On the maximum atomic spin moments of crystals that contain oxygen

This table holds calculated maximum atomic spin moments for 12 crystals that contain oxygen, obtained with r2SCAN in the unnamed plane-wave code. All structures had first been relaxed with LDA. Unlike the other columns, the mean atomic mass was fixed by the formula alone. These calculations did not show whether all of these crystals can be made, and some exist only on paper.

| crystal | mean atomic mass (u) | max. spin moment of an atom (μB) |
|---|---|---|
| TiNbVMoO8 (Cm) | 34.64 | 1.2 |
| Ca2Cu3Cl2O4 (I4/mmm) | 36.88 | 0.7 |
| YTiO3 (R3c) | 36.95 | 0.6 |
| CoO (R-3m) | 37.47 | 2.4 |
| Zn3CuO4 (C2/m) | 40.46 | 0.6 |
| TiTaNbVO8 (Cm) | 41.72 | 1.5 |
| Sr2Cu3Cl2O4 (I4/mmm) | 45.52 | 0.7 |
| CrPdO2 (C2/m) | 47.60 | 2.2 |
| Sr3MgIrO6 (R-3c) | 52.31 | 0.4 |
| Sr6MgCdIr2O12 (R32) | 56.31 | 0.4 |
| BaCoO2 (P3_121) | 57.07 | 2.3 |
| BaRu2PbO6 (Imm2) | 64.27 | 1.1 |

The mean maximum atomic spin moment was 0.5 μB for the 3 crystals that contain strontium, against 1.4 μB for the rest. Across the table, the maximum atomic spin moment gave no clear indication of the mean atomic mass.